# Results for crystals that contain tantalum: Young's modulus, formation energy and Debye temperature

The table below lists 19 crystals that contain tantalum with their Young's modulus, formation energy and Debye temperature. All values were calculated with PET-OMat-S in UPET 0.3.1.

```
crystal             Young's modulus (GPa)  formation energy (eV/atom)  elastic Debye temperature (K)
Ta7W (P2/m)                           112                      -0.013                         198.17
TiTaSi2 (P4/mmm)                      111                      -0.277                         314.48
TaNbC (P-3m1)                         255                      -0.574                         406.25
MgTaHg6 (P-6m2)                        43                       0.249                         129.17
Ta2Cr3CN4 (Amm2)                      486                      -0.619                         682.27
TaNb4N5 (C2/m)                        278                      -0.941                         500.63
Ta3NbN4 (C2/c)                        456                      -1.099                         549.24
TaNb3P4 (C2)                          277                      -0.968                         501.26
TaW2Si6 (C2/m)                        362                      -0.354                         545.41
TaIr (P4/mmm)                         265                      -0.594                         301.10
Ta3Nb4W2Mo (Amm2)                     129                      -0.042                         243.97
ZrTi2TaSi6Ge2 (C2)                    235                      -0.472                         526.87
Ta3NbP4 (C2)                          286                      -0.938                         444.80
Ta5NbC2N4 (Imm2)                      428                      -0.896                         533.25
Ta2Ni5Pd5 (Pmmm)                      208                      -0.278                         358.23
Ta5VC6 (C2/m)                         431                      -0.595                         539.40
Hf3TaSiGe (Aem2)                      240                      -0.618                         352.32
TiTaAl3Co3 (P-4m2)                    155                      -0.269                         392.05
Ta2Nb3N5 (C2)                         542                      -1.173                         672.97
```

On the whole, a higher Young's modulus tends to come with a higher Debye temperature. TaIr and TiTaAl3Co3 go against this tendency. With a Young's modulus of 265 GPa, TaIr is above TiTaAl3Co3 (155 GPa), while the Debye temperature of TaIr, 301.10 K, is lower than that of TiTaAl3Co3, 392.05 K. The mean Young's modulus is 438 GPa for the 5 crystals that contain nitrogen and 222 GPa for all others.